Below you'll find 9 crystals of space group P2/m with their density, mean nearest-neighbour distance and formation energy. These are calculated values. The method was r2SCAN, run in the unnamed code. The mean atomic mass column comes straight from the formula, not from any calculation.

| crystal | density (g/cm³) | mean nearest-neighbour distance (Å) | mean atomic mass (u) | formation energy (eV/atom) |
|---|---|---|---|---|
| Al2CuAg | 6.282 | 2.68 | 56.3 | -0.032 |
| TaNb2P3 | 7.792 | 2.48 | 76.6 | -0.650 |
| BaSrCd4Sb4 | 6.065 | 3.00 | 116.2 | -0.671 |
| TaNb2C3 | 9.949 | 2.23 | 67.1 | -0.715 |
| TaNb2N3 | 10.556 | 2.17 | 68.1 | -1.075 |
| Ca3Cu2HgO6 | 5.936 | 2.05 | 45.3 | -1.819 |
| Ti3VO8 | 4.338 | 1.93 | 26.9 | -3.124 |
| Ti3NbO8 | 4.689 | 1.97 | 30.4 | -3.186 |
| Ti3TaO8 | 5.770 | 1.95 | 37.7 | -3.235 |

Crystals with a larger mean nearest-neighbour distance mostly have a higher formation energy as well. It is a tendency, not a strict rule. Compare BaSrCd4Sb4 with Al2CuAg. BaSrCd4Sb4 has the larger mean nearest-neighbour distance of the two, 3.00 Å against 2.68 Å. Its formation energy is still lower, -0.671 eV/atom against -0.032 eV/atom. Moving one element down its group, we get Ti3VO8 1.93 Å, Ti3NbO8 1.97 Å, Ti3TaO8 1.95 Å. The mean nearest-neighbour distance neither rises nor falls throughout.